This table gives calculated values of the gap between filled and empty levels and substitution energy for 10 lutetium-doped crystals that contain oxygen. The calculations were carried out with r2SCAN in the unnamed code.

```
crystal,crystal structure,defect,gap between filled and empty levels (eV),substitution energy (eV)
Y2O3,C2/m,"Lu-doped, cell of 30 atoms",4.572,0.11
ScSbO4,I-4,"Lu-doped, cell of 48 atoms",4.268,0.02
La2O3,Ia-3,"Lu-doped, cell of 40 atoms",3.659,-0.09
SrWO4,I4_1/a,"Lu-doped, cell of 24 atoms",0.089,0.95
CaWO4,I4_1/a,"Lu-doped, cell of 24 atoms",0.020,0.36
PbTiO3,P4mm,"Lu-doped, cell of 40 atoms",0.000,1.55
SrTiO3,cubic perovskite,"Lu-doped, cell of 40 atoms",0.000,2.93
BaTiO3,Amm2,"Lu-doped, cell of 40 atoms",0.000,0.42
ZrSO,P4/nmm,"Lu-doped, cell of 24 atoms",0.000,0.71
Sr3V2O8,R-3m,"Lu-doped, cell of 26 atoms",0.000,1.02
```

Averaged over the 3 crystals that contain titanium, the gap between filled and empty levels is 0.000 eV. For the remaining crystals the mean is 1.801 eV. A larger gap between filled and empty levels usually goes together with a lower substitution energy in this table. Not every pair follows this rule. With 4.572 eV against 3.659 eV, Lu-doped Y2O3 has a larger gap between filled and empty levels than Lu-doped La2O3, but its substitution energy is higher: 0.11 eV compared with -0.09 eV. Lu-doped SrWO4 also departs from the tendency. Its gap between filled and empty levels of 0.089 eV is larger than the 0.000 eV of Lu-doped BaTiO3, yet its substitution energy, 0.95 eV, is higher than that of Lu-doped BaTiO3, which is 0.42 eV.